Calculations with G0W0@PBE in ABINIT 10.8.3 supplied the minimum direct gaps shown below for 10 crystals that contain selenium. The calculations start from structures relaxed beforehand with PBEsol. Unlike the other columns, the mean atomic mass comes from the formula rather than from the calculations.

```
crystal      structure  mean atomic mass (u)  minimum direct gap (eV)
MgHgTeSe          Pmm2                107.87                      1.0
Zn2TeSe          P-4m2                 84.33                      1.6
KAu3Se2          P-3m1                131.32                      1.7
CsKCdSe2         P-4m2                 88.47                      2.3
Ba3Te2Se         P-6m2                124.36                      3.1
CsKMgSe2         P-4m2                 70.85                      3.1
Na2Se     antifluorite                 41.65                      3.6
K2Se      antifluorite                 52.39                      4.0
La2SeO2          P-3m1                 77.76                      4.3
CaSe         rock salt                 59.52                      4.6
```

In this table the largest minimum direct gap belongs to CaSe (4.6 eV) and the smallest to MgHgTeSe (1.0 eV). A larger minimum direct gap generally goes with a lower mean atomic mass in this table, with some exceptions. Compared with Zn2TeSe, Ba3Te2Se has the larger minimum direct gap (3.1 eV against 1.6 eV) and yet the higher mean atomic mass (124.36 u against 84.33 u).